# Crystals that contain molybdenum: mean nearest-neighbour distance and formation energy

For 8 crystals that contain molybdenum, the following table gives the mean nearest-neighbour distance and formation energy as calculated with PET-OMat-S in UPET. The mean atomic mass is not a result of the calculations. It follows directly from the formula.

```
crystal	structure	mean nearest-neighbour distance (Å)	mean atomic mass (u)	formation energy (eV/atom)
AlMoGe	P3_212	2.6318	65.19	-0.2636
Pt2Mo	Immm	2.7500	162.04	-0.3809
NiMoSi	half-Heusler	2.4188	60.91	0.0279
Ti2MoSiC2	P-6m2	2.2109	40.63	-0.6735
MoB4	Immm	1.8708	27.84	-0.1258
PtMo	Pmma	2.7510	145.52	-0.3404
Hf2TiMoN4	P4mm	2.1189	69.60	-1.4037
Pt2WMo	P4/mmm	2.7349	167.49	-0.2273
```

A larger mean nearest-neighbour distance mostly goes with a higher mean atomic mass here, although the trend is not strict. Not every crystal fits, though. NiMoSi has a larger mean nearest-neighbour distance than Hf2TiMoN4 (2.4188 Å against 2.1189 Å), yet a lower mean atomic mass (60.91 u against 69.60 u).